This table covers 8 sheets that contain germanium. Its columns hold the minimum direct gap, ionisation energy and electron affinity, which we obtain from r2SCAN calculations in VASP. The structures come from an earlier relaxation with r2SCAN+rVV10.

```
crystal,form,minimum direct gap (eV),ionisation energy (eV),electron affinity (eV)
GeSnSb4Te8,single layer,0.80,4.78,4.2
Ge2Sb2Se5,2 layers,0.44,5.01,4.6
GeSnBi4Te8,2 layers,0.88,5.06,4.2
GeBi2Te4,single layer,1.25,5.33,4.1
Ge2Bi2Se5,2 layers,0.72,5.47,4.7
GeSnS3,single layer,2.24,5.84,3.6
Sc2Ge2Se5,2 layers,1.04,5.93,4.9
TiGeO3,single layer,2.28,6.06,4.1
```

- Crystals with a larger electron affinity mostly have a smaller minimum direct gap.
- The tendency fails for Sc2Ge2Se5 against GeSnSb4Te8: the electron affinity of Sc2Ge2Se5 is larger (4.9 eV versus 4.2 eV), and still its minimum direct gap is larger (1.04 eV versus 0.80 eV).
- The electron affinity ranges from 3.6 eV for GeSnS3 to 4.9 eV for Sc2Ge2Se5.